The maximum shift of a host atom, defect formation energy, outward shift of the neighbours and density of states near the Fermi level of 8 point defects in crystals that contain arsenic in this table come from PBE calculations in VASP.

```
crystal,crystal structure,defect,max. shift of a host atom (Å),defect formation energy (eV),mean outward shift of neighbours (Å),DOS within 0.4 eV of the Fermi level (states/eV per atom)
AlGaAsN,R3m,"As vacancy, cell of 27 atoms",0.5,-0.522,-0.2,0.1
AlInSbAs,R3m,"In-on-Sb antisite, cell of 28 atoms",0.2,1.240,-0.1,0.2
CaFe2AsP,I4mm,"Fe vacancy, cell of 24 atoms",0.2,0.821,-0.1,0.6
LaPd2As2,I4/mmm,"Pd vacancy, cell of 24 atoms",0.2,0.532,-0.1,0.4
Zr2As3Se,P4mm,"As vacancy (8-fold site), cell of 23 atoms",0.1,0.518,0.0,0.3
InMo6As,Pm-3,"In vacancy, cell of 31 atoms",0.1,1.326,-0.1,0.6
ScAs,rock salt,"As vacancy, cell of 31 atoms",0.1,0.215,0.1,0.3
CaCo2As2,I4/mmm,"Ca vacancy, cell of 24 atoms",0.0,2.654,0.0,0.7
```

The defect formation energy is highest for the Ca vacancy in CaCo2As2, at 2.654 eV, and lowest for the As vacancy in AlGaAsN, at −0.522 eV. The density of states near the Fermi level and the defect formation energy tend to rise together: a higher density of states near the Fermi level mostly comes with a higher defect formation energy. The Pd vacancy in LaPd2As2 does not fit this trend. Its density of states near the Fermi level is higher than that of the In-on-Sb antisite in AlInSbAs (0.4 states/eV per atom against 0.2 states/eV per atom), yet its defect formation energy is lower (0.532 eV against 1.240 eV).